The table lists 13 crystals of space group Fm-3m with their refractive index and lattice parameter a, calculated with PBE in the unnamed code.

| crystal | long-wavelength refractive index | a (Å) |
|---|---|---|
| Ba2ZnMoO6 | 2.31 | 8.18 |
| K2SiF6 | 1.36 | 8.28 |
| Ba2YNbO6 | 2.19 | 8.51 |
| LiInTl2F6 | 1.75 | 8.58 |
| Rb2SiF6 | 1.37 | 8.64 |
| Cs2SiF6 | 1.40 | 9.09 |
| Cs2YAgF6 | 1.56 | 9.39 |
| Na2SnCl6 | 1.69 | 10.01 |
| Tl2SnCl6 | 1.88 | 10.28 |
| Rb2SnCl6 | 1.65 | 10.45 |
| Cs2SnCl6 | 1.64 | 10.76 |
| Cs2ZrCl6 | 1.66 | 10.77 |
| Rb2SnBr6 | 1.81 | 11.00 |

The lattice parameter a and the refractive index vary here without a clear connection. The highest refractive index belongs to Ba2ZnMoO6, at 2.31. The lowest belongs to K2SiF6, at 1.36.